Volume per atom and band gap in a set of crystals that contain lithium

We list 14 crystals that contain lithium in the table below. Each row shows the volume per atom and band gap of one crystal. These values were computed with MS2 in VASP.

```
crystal    structure  volume per atom (Å³)  band gap (eV)
Li2TaNbO6       I4mm                 12.60            2.1
Li3N        P6_3/mmc                  8.18            1.5
Li2MgIn      Heusler                 18.39            0.0
Li2MgPb      Heusler                 19.35            0.0
Li2HfN2        P-3m1                  9.72            2.1
Li3As       P6_3/mmc                 15.63            0.8
Li2PbBiSb       P4mm                 27.62            0.0
Li2TaAsO6       P4/m                 10.20            1.2
Li2MgHg      Heusler                 17.30            0.0
LiAlO2          R-3m                  7.92            7.1
Li2TaVO6        P4/m                 10.39            1.1
Li2PbBiN        P4mm                 18.85            0.0
LiTa2AgO6         R3                 11.50            2.5
LiIn2Ru      Heusler                 16.60            0.0
```

The largest volume per atom belongs to Li2PbBiSb. The smallest volume per atom belongs to LiAlO2. The table shows a tendency. The volume per atom mostly falls as the band gap grows. LiTa2AgO6 and Li3N go against this tendency. The band gap of LiTa2AgO6 is larger, at 2.5 eV against 1.5 eV. Yet its volume per atom is larger, at 11.50 Å³ against 8.18 Å³.